**Data brief: volume per atom and density of elemental crystals**

The table lists volume per atom and density for 11 elemental crystals. All values were calculated with SevenNet-l3i5 in SevenNet 0.13.0.

| crystal | volume per atom (Å³) | density (g/cm³) |
|---|---|---|
| Ta (hcp) | 18.87 | 15.92 |
| Ru (fcc) | 13.98 | 12.01 |
| Ag (I4/mmm) | 18.23 | 9.83 |
| Ni (hcp) | 10.82 | 9.01 |
| Co (I4/mmm) | 10.99 | 8.90 |
| Co (P4_132) | 11.19 | 8.74 |
| Nb (fcc) | 18.93 | 8.15 |
| Cd (hcp) | 23.05 | 8.10 |
| Sn (hcp) | 27.94 | 7.06 |
| As (R-3m) | 23.43 | 5.31 |
| Ba (fcc) | 63.98 | 3.56 |

No crystal here exceeds Ta in density, at 15.92 g/cm³. None falls below Ba, at 3.56 g/cm³. The volume per atom and the density tend to move in opposite directions. Crystals with a larger volume per atom mostly have a lower density. Not every pair fits. For Ta, the volume per atom is 18.87 Å³, larger than the 10.99 Å³ of Co (I4/mmm). Its density of 15.92 g/cm³ is higher than the 8.90 g/cm³ of Co (I4/mmm). Ta is denser than Co (I4/mmm). This holds despite its larger volume per atom. The mean atomic mass of Ta is 180.9 u. For Co (I4/mmm) it is 58.9 u. Since density is mean atomic mass divided by volume per atom, this explains the result. One more case is Ru against Ni. For volume per atom, Ru has 13.98 Å³ and Ni has 10.82 Å³. For density, Ru has 12.01 g/cm³ and Ni has 9.01 g/cm³. Ru thus combines the larger volume per atom with the higher density. Ru is the denser crystal. Its volume per atom is larger than that of Ni. The cause is atomic mass. Ru averages 101.1 u per atom, Ni only 58.7 u. Density follows from mean atomic mass over volume per atom. By volume per atom, Ta and Nb are almost equal, at 18.87 Å³ and 18.93 Å³. By density, they are not, at 15.92 g/cm³ and 8.15 g/cm³.